### Table of density of states near the Fermi level and formation energy for crystals of three elements

We ran PBEsol calculations in VASP 6.6.1 for 10 crystals of three elements and report their density of states near the Fermi level and formation energy in the following table.

```
crystal	structure	DOS within 0.2 eV of the Fermi level (states/eV per atom)	formation energy (eV/atom)
Fe2SiP	Pmc2_1	0.7	-0.63
Sc2AlSb3	P-6m2	0.3	-0.53
CuPtO2	R-3m	0.8	-0.53
Cd4SnS5	R-3m	0.1	-0.52
CoHgO2	R3m	0.6	-0.45
TiTaGe2	Amm2	0.5	-0.36
AuRuGe2	Pmn2_1	0.3	-0.11
FeNi2Pt2	Imm2	1.1	-0.08
MnFeCo2	C2/m	1.2	0.09
RbGa3C5	Amm2	0.3	0.77
```

For these crystals, knowing the formation energy tells you little about the density of states near the Fermi level. The formation energy ranges from -0.63 eV/atom for Fe2SiP to 0.77 eV/atom for RbGa3C5. Compare CuPtO2 (formation energy -0.53 eV/atom, density of states near the Fermi level 0.8 states/eV per atom) with Cd4SnS5 (formation energy -0.52 eV/atom, density of states near the Fermi level 0.1 states/eV per atom): close in the first, clearly apart in the second.